# Calculated band gaps, crystals that contain aluminium

The following table holds band gaps of 15 crystals that contain aluminium, as computed with LDA (VWN) in FLEUR MaX-R8.1. Before these calculations, another method, PBE+D3(BJ), relaxes the crystal structures. We take the mean atomic mass from the formula, not from the calculations.

```
crystal            mean atomic mass (u)  band gap (eV)
AlCl3 (C2/m)                         33          4.881
AlPS4 (I222)                         31          2.085
AlBN2 (P-3m1)                        16          2.058
MgAl2SiO6 (P-3m1)                    20          1.476
Al2SeS (R3m)                         41          1.162
Al4Se3S (P3m1)                       47          1.128
LiAlBr4 (P-4m2)                      59          0.587
Al4Se3S3 (P2/m)                      44          0.468
AlSbTeSe2 (R3m)                      87          0.253
Al2Te3 (P-3m1)                       87          0.000
Al2Bi2Te3 (R-3m)                    122          0.000
Al2Te2Se (R-3m)                      78          0.000
AlCuO2 (P4/mmm)                      31          0.000
AlAuPBr (R3m)                        84          0.000
TaAlTe4 (P2/m)                      120          0.000
```

For the 5 entries that contain tellurium, the mean band gap comes to 0.051 eV. The other entries give 1.385 eV. The table shows the band gap mostly running against the mean atomic mass: higher mean atomic mass, smaller band gap. Compare LiAlBr4 with AlCuO2: the mean atomic mass of LiAlBr4 is higher (59 u against 31 u), and still its band gap is larger, at 0.587 eV against 0.000 eV.